## Crystals that contain indium, calculated minimum direct gaps

The minimum direct gaps given here for 14 crystals that contain indium come from PBE calculations in ABINIT 10.8.3. The crystal structures were relaxed beforehand with LDA. The mean atomic mass is taken from the formula, not from any calculation.

| crystal | structure | mean atomic mass (u) | minimum direct gap (eV) |
|---|---|---|---|
| In3AsP2 | P6_3mc | 80.2 | 0.421 |
| ScInO3 | P6_3/mmc | 41.6 | 2.582 |
| Al5InN6 | R3 | 27.8 | 3.124 |
| Al2Ga2InP5 | Imm2 | 46.3 | 1.511 |
| AlGa2InSb4 | Cm | 96.0 | 0.219 |
| LuInN2 | P3m1 | 79.5 | 1.084 |
| InAlN2 | P3m1 | 42.5 | 1.107 |
| GaInN2 | P3m1 | 53.1 | 0.497 |
| ZnAlInO4 | R3m | 38.7 | 2.056 |
| In2AsP | P3m1 | 83.9 | 0.265 |
| ScInN2 | P3m1 | 46.9 | 1.621 |
| Al2GaInO6 | Cm | 33.5 | 2.752 |
| ScInSe3 | P6_3/mmc | 79.3 | 0.271 |
| YInN2 | P3m1 | 57.9 | 0.813 |

Crystals with a larger minimum direct gap mostly have a lower mean atomic mass. LuInN2 and GaInN2 run against the tendency. LuInN2 has the larger minimum direct gap, 1.084 eV against 0.497 eV, yet the higher mean atomic mass, 79.5 u against 53.1 u. Crystals that contain oxygen (3 in the table) average 2.463 eV in minimum direct gap, the remaining ones 0.994 eV. Of these crystals, Al5InN6 has the largest minimum direct gap, at 3.124 eV, and AlGa2InSb4 the smallest minimum direct gap, at 0.219 eV.